## Calculated elastic constant C11 and mean nearest-neighbour distance for crystals that contain tin

Each of the 19 crystals that contain tin in the table was calculated with PET-OMat-S+D3(BJ) in UPET, and the table gives the resulting elastic constant C11 and mean nearest-neighbour distance.

```
crystal     structure  C11 (GPa)  mean nearest-neighbour distance (Å)
Na2SnTeO6         R-3      260.6                               2.0207
Si7SnC8           R3m      434.2                               1.8905
MgSn2I3Br3      P-31m       41.5                               2.8614
GeSnAs2           R3m       67.7                               2.6018
Ge3Sn3N8          P-6      132.3                               1.9076
PtSnS4           P3m1      156.8                               2.4826
SnPbBr6            R3       23.0                               2.6973
TiSn2Se3S3       P3m1      110.6                               2.5804
PtSn2S6         P-3m1      152.3                               2.5178
Pt3SnS8         P-3m1      186.5                               2.4104
MgSn2I6         P-31m       37.4                               2.9806
Ge3Sn3N8           R3      201.2                               1.9003
SnS2        CdI2 type      133.8                               2.5825
SnPbI6             R3       21.8                               2.9468
Mg2SiSnN4         I-4      226.8                               1.8843
Cs2SnPbCl6       P4/m       28.5                               2.9659
ZnSnSe2           R3m       66.6                               2.5647
SnI4            P-43m        9.7                               2.7037
K2SnBr6         Fm-3m       21.3                               2.8748
```

In most pairs of crystals, the one with the larger mean nearest-neighbour distance has the lower elastic constant C11. A departure from this pattern is seen for MgSn2I6 and SnI4. Their mean nearest-neighbour distances are 2.9806 Å and 2.7037 Å, so MgSn2I6 has the larger mean nearest-neighbour distance, but the elastic constants C11 are 37.4 GPa and 9.7 GPa, so the elastic constant C11 of MgSn2I6 is higher. The highest elastic constant C11 in the table belongs to Si7SnC8 (434.2 GPa), the lowest to SnI4 (9.7 GPa). For Si7SnC8 and Ge3Sn3N8 (P-6), the mean nearest-neighbour distance is nearly equal (1.8905 Å against 1.9076 Å), whereas the elastic constant C11 differs markedly (434.2 GPa against 132.3 GPa).